### Crystals that contain phosphorus: calculated minimum direct gaps

Below are calculated values of the minimum direct gaps for 8 crystals that contain phosphorus, obtained with LAK in VASP. All structures were relaxed with PBEsol before these calculations. The mean atomic mass is not a result of the calculations but follows directly from the formula.

```
crystal,structure,minimum direct gap (eV),mean atomic mass (u)
BaGeP2O8,C2/m,5.446,33
Al3Ga3P2N4,Cm,0.602,34
FeP2,Pnnm,1.118,39
Ga4PN3,P-43m,0.456,44
AlGa2In2P5,Cm,2.369,55
TlAg2PS4,I-42m,2.222,72
GaIn3AsP3,R3m,0.896,73
Al2In5As6P,Imm2,1.240,79
```

At one end of the range sits BaGeP2O8, whose minimum direct gap is 5.446 eV, and at the other end sits Ga4PN3, with 0.456 eV. We see no clear connection between the mean atomic mass and the minimum direct gap among these crystals. The 4 crystals that contain gallium have a mean minimum direct gap of 1.081 eV, compared with 2.506 eV for the others.